Calculations with PBE+D3(BJ) in VASP 6.6.1 gave the density, density of states near the Fermi level and mean nearest-neighbour distance of the 9 crystals of space group C2/m in this table.

<table>
<tr><th>crystal</th><th>density (g/cm³)</th><th>DOS within 0.2 eV of the Fermi level (states/eV per atom)</th><th>mean nearest-neighbour distance (Å)</th></tr>
<tr><td>ZrSnS4</td><td>4.180</td><td>0.089</td><td>2.5580</td></tr>
<tr><td>YCBr</td><td>4.719</td><td>0.275</td><td>2.1742</td></tr>
<tr><td>TaPtSe4</td><td>8.832</td><td>0.550</td><td>2.5567</td></tr>
<tr><td>Sc2Bi2As3Cl3</td><td>5.278</td><td>0.141</td><td>2.6588</td></tr>
<tr><td>Li2N3</td><td>2.120</td><td>0.093</td><td>1.6059</td></tr>
<tr><td>HfTiSe4</td><td>6.703</td><td>0.206</td><td>2.5834</td></tr>
<tr><td>NbPtTe4</td><td>8.576</td><td>0.652</td><td>2.7339</td></tr>
<tr><td>HfTaSe4</td><td>8.344</td><td>0.346</td><td>2.6130</td></tr>
<tr><td>NbPt2Te6</td><td>9.057</td><td>0.732</td><td>2.7207</td></tr>
</table>

Where the density is higher, the density of states near the Fermi level tends to be higher as well. An exception: ZrSnS4 has a higher density than Li2N3 (4.180 g/cm³ against 2.120 g/cm³), and still its density of states near the Fermi level of 0.089 states/eV per atom is lower than that of Li2N3, 0.093 states/eV per atom.